Listed are 14 crystals that contain tin with their elastic constant C33 and volume per atom, as calculated by MACE-MPA-0 in MACE.

| crystal | structure | C33 (GPa) | volume per atom (Å³) |
|---|---|---|---|
| FeCuSn2O6 | R3 | 165 | 11.966 |
| InNi6Sn | P4/mmm | 226 | 12.981 |
| ZnCo2Sn | P4/mmm | 209 | 13.480 |
| Mg2Zn2SnO5 | R3m | 197 | 13.505 |
| Si6Ge3SnC4 | R3m | 95 | 14.747 |
| NbSnC2 | P-4m2 | 136 | 15.624 |
| Ti12Zn2TlSn | P-6m2 | 195 | 17.273 |
| Si9Sn2C | P3 | 126 | 20.460 |
| Be2GeSnAs4 | I-4 | 106 | 21.468 |
| GeSnS2 | P4/mmm | 149 | 22.723 |
| Si5Ge3Sn2 | R3m | 134 | 23.877 |
| NaSnP | P4/nmm | 71 | 27.683 |
| Sn3Te2S | I4/mmm | 93 | 30.210 |
| HfSn3Te8 | R-3m | 38 | 34.775 |

For HfSn3Te8, a volume per atom of 34.775 Å³ is obtained, the largest in the table. The smallest, 11.966 Å³, is obtained for FeCuSn2O6. A larger volume per atom mostly goes with a lower elastic constant C33. An exception is seen for GeSnS2 and Si6Ge3SnC4: GeSnS2 has the larger volume per atom of the two (22.723 Å³ against 14.747 Å³), yet its elastic constant C33 is higher (149 GPa against 95 GPa). A mean volume per atom of 14.753 Å³ is obtained for the 3 crystals that contain zinc, compared with 21.501 Å³ for the rest.